The minimum direct gap, lattice parameter a and density of 7 crystals of space group P4mm are tabulated below. I obtained them from calculations with PBE+U, carried out in SIESTA. I derived the mean atomic mass from each formula. It is not an output of the calculations.

```
crystal    minimum direct gap (eV)   a (Å)  mean atomic mass (u)  density (g/cm³)
HfTiPb2O6                    2.697  5.7444                    74             8.82
TiSnPb2O6                    1.922  5.7060                    68             8.02
ZrTiPb2O6                    2.793  5.7288                    65             7.61
PbTiO3                       2.312  3.9953                    61             7.77
BaTiO3                       2.283  4.0427                    47             5.82
SrTi2SnO6                    2.211  3.9672                    40             5.26
WSO6                         1.364  4.8978                    39             5.03
```

The data show a positive link between mean atomic mass and lattice parameter a, although some crystals may not follow it. I find that PbTiO3 and WSO6 break the tendency. PbTiO3 has the higher mean atomic mass (61 u to 39 u), while its lattice parameter a, 3.9953 Å, is smaller than that of WSO6, 4.8978 Å. Mean lattice parameter a: 5.2936 Å for the 4 crystals that contain lead, 4.3026 Å for the others. HfTiPb2O6 has the largest lattice parameter a in the table, at 5.7444 Å, and SrTi2SnO6 the smallest lattice parameter a, at 3.9672 Å.